## Table of band gap, electronic permittivity and maximum zone-centre phonon frequency without LO shift for crystals that contain hydrogen

This entry records band gap, electronic permittivity and maximum zone-centre phonon frequency without LO shift of 6 crystals that contain hydrogen. The values were calculated with PBE, using VASP.

```
crystal   structure  band gap (eV)  electronic relative permittivity  max. phonon at Γ, no LO shift (cm⁻¹)
AsH4F        P6_3mc            4.9                              1.64                                3277.2
NaLi3H4        Pmmm            3.3                              3.83                                1128.8
RbNaHI         P4mm            3.3                              2.78                                 748.8
LiNb2HO6         R3            3.1                              6.01                                1230.6
LiH       rock salt            3.0                              4.40                                 587.8
Li2PdH4      I4/mmm            1.3                              4.79                                1885.9
```

In most pairs of crystals, the one with the larger band gap had the lower electronic permittivity. The comparison of LiNb2HO6 with LiH ran the other way. With 3.1 eV against 3.0 eV, LiNb2HO6 had the larger band gap, yet its electronic permittivity of 6.01 was higher than the 4.40 of LiH. Of the crystals listed, AsH4F had the largest band gap, 4.9 eV, and Li2PdH4 the smallest band gap, 1.3 eV.